This table gives calculated density, shear modulus, minimum direct gap and Debye temperature for 16 crystals that contain oxygen. The method is PBEsol, and the program is the unnamed code.

```
crystal            structure  density (g/cm³)  shear modulus (GPa)  minimum direct gap (eV)  elastic Debye temperature (K)
AlHO2                   Pa-3              3.7               149.34                    5.420                        1109.80
YAlO3       cubic perovskite              5.5               147.04                    3.407                         793.76
SiGeSnPbO8              Imm2              7.1                91.98                    0.485                         541.48
ScGa2InO6               Imm2              5.8                77.96                    2.398                         544.11
WSnO5                     Cm              7.1                62.82                    2.128                         422.53
Sr3MgO4               P4/mmm              4.7                61.14                    2.969                         476.44
Ca3HgO4               P4/mmm              5.8                60.99                    1.038                         448.36
MgZnBi4O12                Pm              7.7                48.89                    0.167                         351.51
BiVO4                 P4/nbm              7.2                47.08                    1.384                         369.04
Zn4SiGeO8                I-4              5.0                40.98                    2.416                         423.67
MgZn4O5                I-4m2              5.2                40.87                    1.010                         415.12
ZnO                 wurtzite              5.7                40.35                    0.704                         391.39
HfTiO4                  P6_3              3.0                15.56                    4.087                         257.22
CsKTl2O2                 P-1              6.6                10.69                    1.405                         142.92
KLiO                  I4/mmm              1.8                 9.98                    1.597                         295.74
InCu7O4                 C2/m              6.2                 7.10                    0.451                         151.08
```

The highest shear modulus belongs to AlHO2 (149.34 GPa), the lowest shear modulus to InCu7O4 (7.10 GPa). In general, the Debye temperature is higher where the shear modulus is higher, though not in every case.

MgZnBi4O12 and MgZn4O5 go against the tendency. With 48.89 GPa against 40.87 GPa, the shear modulus of MgZnBi4O12 is higher, while its Debye temperature, 351.51 K, is lower than that of MgZn4O5, 415.12 K. Another exception: WSnO5 has a higher shear modulus than Ca3HgO4 (62.82 GPa against 60.99 GPa), yet its Debye temperature is lower, 422.53 K compared with 448.36 K.